# Crystals that contain hafnium: calculated shear modulus, bulk modulus and formation energy

The shear modulus, bulk modulus and formation energy shown here for 16 crystals that contain hafnium were not measured but calculated, with PET-OMat-S as implemented in UPET 0.3.1.

| crystal | shear modulus (GPa) | bulk modulus (GPa) | formation energy (eV/atom) |
|---|---|---|---|
| Hf3W5N8 (Pmm2) | 170.7 | 335.33 | -0.711 |
| Hf2Ti2C3N (R-3m) | 170.2 | 235.60 | -1.167 |
| Hf2Nb4C5 (C2) | 150.4 | 221.57 | -0.736 |
| Hf4TiCrN6 (Cmmm) | 142.1 | 244.95 | -1.572 |
| Zr5Hf2CN6 (Cm) | 139.2 | 236.21 | -1.717 |
| ZrHfTiN3 (I4mm) | 137.9 | 248.55 | -1.780 |
| Zr2Hf3N5 (I4/mmm) | 132.3 | 247.43 | -1.811 |
| HfTiNbN3 (P-3m1) | 131.8 | 269.03 | -1.511 |
| Zr3Hf3C2N2 (Pm) | 91.4 | 168.04 | -1.162 |
| Hf2TaSi9C12 (P31m) | 90.4 | 184.48 | -0.101 |
| Hf3Co3SiGe2 (P-62m) | 81.0 | 169.21 | -0.687 |
| HfTi2N (Cmmm) | 80.0 | 139.83 | -1.028 |
| HfNiRu2Si4 (Pm) | 60.5 | 160.04 | -0.443 |
| HfSnC2 (P3m1) | 57.6 | 136.74 | 0.183 |
| Hf4As4C (I4/mmm) | 14.3 | 84.72 | -0.374 |
| HfPdTe4 (P-3m1) | 12.8 | 23.31 | -0.553 |

The formation energy ranged from -1.811 eV/atom for Zr2Hf3N5 to 0.183 eV/atom for HfSnC2. On the whole, the bulk modulus decreased as the formation energy increased, so that crystals with a higher formation energy mostly had a lower bulk modulus.

An exception to this tendency was Hf3W5N8: its formation energy was higher than that of Zr5Hf2CN6 (-0.711 eV/atom against -1.717 eV/atom), yet its bulk modulus was higher (335.33 GPa against 236.21 GPa). A mean formation energy of -1.384 eV/atom was found for the 9 crystals that contain nitrogen, and one of -0.387 eV/atom for the rest.